Below are the longitudinal speed of sound and Poisson's ratio of 11 crystals that contain lithium. All values come from PET-OMat-S calculations run in UPET.

```
crystal              longitudinal speed of sound (km/s)  Poisson's ratio
SrLi2 (cubic Laves)                                3.00           0.4138
LiAg3Pt2H4 (C2)                                    3.17           0.3938
LiMn2CuO4 (P-1)                                    5.95           0.3418
LiGaTe2 (R3m)                                      2.92           0.3099
Li2IrO3 (C2/m)                                     3.67           0.3072
Li3InCo2O6 (C2/m)                                  6.00           0.3001
Li2S (Pnma)                                        6.04           0.3000
BaLi2 (P6/mmm)                                     2.64           0.2907
Li2InPb (Heusler)                                  2.71           0.2824
LiBePS4 (I-4)                                      5.48           0.2612
Li3NbO4 (I-42m)                                    5.78           0.2609
```

Li2S has the highest longitudinal speed of sound, 6.04 km/s, while BaLi2 has the lowest, 2.64 km/s. Sorting the crystals by Poisson's ratio reveals no clear pattern in the longitudinal speed of sound. The 4 crystals that contain oxygen have a mean longitudinal speed of sound of 5.35 km/s, the others one of 3.71 km/s.